Density and lattice parameter c for a set of crystals of space group I-42m that contain sulfur

This table summarizes calculated values of density and lattice parameter c for 6 crystals of space group I-42m that contain sulfur. Each value comes from optB88-vdW, as implemented in SIESTA.

| crystal | density (g/cm³) | c (Å) |
|---|---|---|
| Li3PS4 | 1.89 | 10.119 |
| Mg2ScCuS4 | 2.65 | 11.414 |
| Mg2InCuS4 | 3.25 | 11.245 |
| NaMn2InS4 | 3.29 | 11.158 |
| Cu3SbS4 | 4.45 | 10.950 |
| Cu2HgSnS4 | 5.32 | 11.050 |

Of all entries, Cu2HgSnS4 shows the highest density and Li3PS4 the lowest. The density does not follow the lattice parameter c in any recognizable way across these crystals.